### Crystals of space group Cm and their Young's modulus, volume per atom and longitudinal speed of sound

The numbers below are calculated, not measured. They give Young's modulus, volume per atom and longitudinal speed of sound for 11 crystals of space group Cm, from PET-MAD-S 1.6 runs in UPET 0.3.1.

| crystal | Young's modulus (GPa) | volume per atom (Å³) | longitudinal speed of sound (km/s) |
|---|---|---|---|
| ZrHfTi2N4 | 349.6 | 10.8 | 7.152 |
| ZrHf5CN5 | 353.5 | 11.9 | 5.769 |
| Ga2BiN3 | 148.5 | 13.7 | 5.029 |
| AlGa2SbN2 | 149.0 | 15.3 | 5.699 |
| Al2Ga2P3N | 153.9 | 17.5 | 7.149 |
| NbMoAs4 | 195.7 | 17.8 | 5.450 |
| Si11Pb | 120.1 | 21.5 | 6.556 |
| Al5GaAs3P3 | 108.2 | 21.7 | 6.251 |
| Al5Sb2As3 | 87.5 | 25.4 | 5.194 |
| AlGaInBSb4 | 78.3 | 27.5 | 4.228 |
| Sn8Pb2Te5Se5 | 46.5 | 30.8 | 2.958 |

Of all these crystals, ZrHf5CN5 has the highest Young's modulus and Sn8Pb2Te5Se5 the lowest. The values are 353.5 GPa and 46.5 GPa. There is a rough inverse trend. A higher Young's modulus mostly comes with a smaller volume per atom. It doesn't hold for every pair. NbMoAs4 has a Young's modulus of 195.7 GPa and Ga2BiN3 one of 148.5 GPa. Still, the volume per atom of NbMoAs4 (17.8 Å³) is larger than that of Ga2BiN3 (13.7 Å³).